For 12 crystals of space group P-43m, the elastic constant C44, elastic constant C12 and formation energy listed here were calculated with LDA, using the unnamed plane-wave code.

| crystal | C44 (GPa) | C12 (GPa) | formation energy (eV/atom) |
|---|---|---|---|
| In4Bi3Sb | 20 | 33.8 | 0.02 |
| In4SbN3 | 33 | 89.2 | 0.20 |
| In4SbAs3 | 33 | 44.8 | -0.15 |
| In4As3P | 38 | 49.9 | -0.20 |
| In4SbP3 | 38 | 49.9 | -0.14 |
| Ge3Sn4C | 42 | 51.4 | 0.37 |
| In4PN3 | 61 | 100.3 | -0.03 |
| Si4Ge3C | 82 | 71.2 | 0.20 |
| Ga4PN3 | 114 | 120.5 | -0.46 |
| Al4PN3 | 118 | 126.9 | -1.13 |
| SiSn3C4 | 140 | 116.0 | 0.58 |
| Si3SnC4 | 197 | 135.0 | 0.07 |

Of the crystals listed, SiSn3C4 has the highest formation energy, 0.58 eV/atom, and Al4PN3 the lowest, -1.13 eV/atom. In this table the formation energy and the elastic constant C44 show no clear relation. Going down the group in the series Al4PN3 -1.13 eV/atom, Ga4PN3 -0.46 eV/atom, In4PN3 -0.03 eV/atom, the formation energy increases throughout.